How crystals that contain molybdenum compare in bulk modulus and volume per atom

For 9 crystals that contain molybdenum, we calculated the bulk modulus and volume per atom. The calculations used PET-OMat-S and were carried out in UPET. The mean atomic mass needs no simulation. Each formula determines it.

| crystal | structure | bulk modulus (GPa) | mean atomic mass (u) | volume per atom (Å³) |
|---|---|---|---|---|
| Ta2WMoN4 | Amm2 | 350.00 | 87.2 | 10.6 |
| Hf2NbMo3N6 | P-62m | 312.43 | 68.5 | 10.8 |
| CrWMoC2 | R3m | 274.81 | 71.2 | 11.0 |
| Nb2Cr3Mo | R-3m | 211.29 | 73.0 | 14.9 |
| MoSiC2 | P3m1 | 208.69 | 37.0 | 11.6 |
| TaWMo2Si8 | Cmm2 | 198.73 | 65.1 | 13.9 |
| NiMoSiGe | Pmm2 | 167.04 | 63.8 | 13.5 |
| Nb2Mo2SeS5 | Pm | 80.16 | 61.7 | 17.8 |
| ZrMoTe8 | P422 | 26.34 | 120.8 | 30.5 |

The bulk modulus is highest for Ta2WMoN4 (350.00 GPa) and lowest for ZrMoTe8 (26.34 GPa). In most cases, the crystals with the larger volume per atom show the lower bulk modulus.

The tendency does not hold for Nb2Cr3Mo and NiMoSiGe. Of the two, Nb2Cr3Mo has the larger volume per atom, at 14.9 Å³ compared with 13.5 Å³. But its bulk modulus of 211.29 GPa is higher than the 167.04 GPa of NiMoSiGe. The 3 crystals that contain tungsten have a mean bulk modulus of 274.51 GPa. The others average 167.66 GPa.